# Table of minimum direct gap, ionisation energy and electron affinity for films with (11-20) faces that contain germanium

Here is what I got for 8 films with (11-20) faces that contain germanium. The table lists their minimum direct gap, ionisation energy and electron affinity, all calculated with HSE06 in VASP 6.6.1. The structures were relaxed beforehand with PBE, not with the method used for these values.

```
crystal,crystal structure,film,minimum direct gap (eV),ionisation energy (eV),electron affinity (eV)
Mg2GeSe3(11-20),P-3m1,3.9 Å,3.0,6.30,3.3
GeSn2Te2Se(11-20),P3m1,8.7 Å,1.2,5.02,3.9
MgGeN2(11-20),P3m1,6.5 Å,2.2,5.88,3.7
Si3GeSn2(11-20),P3m1,"4.2 Å, H-capped",2.7,5.48,2.8
SiGe5(11-20),P3m1,"6.0 Å, H-capped",2.2,5.10,3.1
SiGe(11-20),wurtzite,"11.9 Å, H-capped",2.2,4.89,3.1
GeTe(11-20),R3m,10.5 Å,1.0,5.15,4.1
ZnGeN2(11-20),P3m1,9.6 Å,1.1,5.85,4.8
```

Crystals with a larger electron affinity mostly have a smaller minimum direct gap, though not in every case. One case that doesn't fit is Mg2GeSe3(11-20) compared with SiGe5(11-20). The electron affinity of Mg2GeSe3(11-20) is 3.3 eV and that of SiGe5(11-20) is 3.1 eV, but the minimum direct gap of Mg2GeSe3(11-20) (3.0 eV) is larger than the 2.2 eV of SiGe5(11-20). Mg2GeSe3(11-20) has the largest minimum direct gap in the table at 3.0 eV, and GeTe(11-20) has the smallest minimum direct gap at 1.0 eV. The 3 crystals that contain silicon have a mean minimum direct gap of 2.4 eV, the others one of 1.7 eV.